Calculated maximum atomic spin moment and mean nearest-neighbour distance of crystals of space group P-3m1

The table below gives the maximum atomic spin moment and mean nearest-neighbour distance of 11 crystals of space group P-3m1, calculated with PBEsol in Quantum ESPRESSO.

| crystal | max. spin moment of an atom (μB) | mean nearest-neighbour distance (Å) |
|---|---|---|
| Na2MnO2 | 3.516 | 2.18 |
| Li2FeO2 | 3.406 | 1.94 |
| VMnSb2 | 2.913 | 2.67 |
| MnCr2Sb3 | 2.805 | 2.68 |
| Fe2Pt | 2.802 | 2.59 |
| Zr3HfCr2N6 | 2.028 | 2.19 |
| V2Ge2Te5 | 1.963 | 2.79 |
| Mn9Cu3C2N | 1.859 | 2.04 |
| Co2Cu | 1.665 | 2.43 |
| Ti7CrN8 | 1.451 | 2.11 |
| Cr4Sn2CN | 0.722 | 2.18 |

I see no clear relation between the mean nearest-neighbour distance and the maximum atomic spin moment in this table. At 3.516 μB, the maximum atomic spin moment of Na2MnO2 is the largest in the table. That of Cr4Sn2CN, at 0.722 μB, is the smallest.

Taking separately the 4 crystals that contain nitrogen, I find a mean maximum atomic spin moment of 1.515 μB, compared with 2.724 μB for the other crystals. Although the mean nearest-neighbour distance of Na2MnO2 and that of Zr3HfCr2N6 are almost equal, at 2.18 Å and 2.19 Å, their maximum atomic spin moment differs clearly: 3.516 μB against 2.028 μB.